### Computed maximum gap near the Fermi level, maximum atomic spin moment and distance to the site's neighbours of point defects in crystals that contain chlorine

Below are 11 point defects in crystals that contain chlorine with their maximum gap near the Fermi level, maximum atomic spin moment and distance to the site's neighbours. Each value was calculated in GPAW with PBEsol.

| crystal | crystal structure | defect | max. gap near the Fermi level (eV) | max. spin moment of an atom (μB) | mean distance to neighbours (Å) |
|---|---|---|---|---|---|
| Ba2PCl | R-3m | 14.3% O | 1.05 | 0.06 | 3.16 |
| Cs2BrCl | P4/mmm | 12.5% S, +1.2% biaxial strain in the (001) plane | 3.71 | 0.42 | 3.87 |
| SrClF | P4/nmm | 12.5% O | 4.85 | 0.43 | 2.48 |
| K2NaCl3 | P-3m1 | 16.7% Se, +1.5% biaxial strain in the (0001) plane | 2.56 | 0.41 | 3.34 |
| CaCl2 | Pnnm | Y-doped, cell of 24 atoms | 4.88 | 0.36 | 2.70 |
| CoCl2 | – | 14.3% Li, sheet | 0.91 | 2.50 | 2.47 |
| CsCl | rock salt | S-doped, cell of 32 atoms | 3.69 | 0.43 | 3.47 |
| LiCl | R-3m | 6.25% S, +1% biaxial strain in the (111) plane | 5.04 | 0.40 | 2.55 |
| BaCl2 | Pnma | 12.5% Te | 2.77 | 0.35 | 3.67 |
| PbCl2 | – | 12.5% Te, sheet | 2.11 | 0.27 | 3.12 |
| KCl | rock salt | 25% O | 3.41 | 0.54 | 3.05 |

Knowing the maximum gap near the Fermi level of a crystal here does not help predict its maximum atomic spin moment. The maximum gap near the Fermi level is largest for LiCl with 6.25% S and smallest for CoCl2 with 14.3% Li. The values are 5.04 eV and 0.91 eV.